Consider the 6 point defects in crystals that contain tungsten in the table below, whose density of states near the Fermi level and distance to the site's neighbours have been obtained from HSE06 calculations run in the unnamed code.

| crystal | crystal structure | defect | DOS within 0.4 eV of the Fermi level (states/eV per atom) | mean distance to neighbours (Å) |
|---|---|---|---|---|
| WMoSi2Ge2 | Amm2 | Zr-doped, cell of 36 atoms | 0.18 | 2.7098 |
| WSi2 | I4/mmm | Zn-doped, cell of 48 atoms | 0.15 | 2.6305 |
| W | bcc | Re-doped, cell of 32 atoms | 0.38 | 2.7305 |
| WMo | CsCl type | 12.5% Pb | 0.39 | 2.8241 |
| Ta2NbW5 | P2/m | 12.5% Hf | 0.51 | 2.8245 |
| W2N3 | – | O-doped, sheet, cell of 35 atoms | 0.21 | 2.0551 |

The density of states near the Fermi level is highest for Ta2NbW5 with 12.5% Hf, at 0.51 states/eV per atom, and lowest for Zn-doped WSi2, at 0.15 states/eV per atom. If we order the crystals by density of states near the Fermi level, the distance to the site's neighbours mostly increases along the list, so a higher density of states near the Fermi level tends to come with a larger distance to the site's neighbours. O-doped W2N3 and Zr-doped WMoSi2Ge2 go against this tendency. O-doped W2N3 has the higher density of states near the Fermi level (0.21 states/eV per atom against 0.18 states/eV per atom), yet its distance to the site's neighbours is smaller: 2.0551 Å against 2.7098 Å.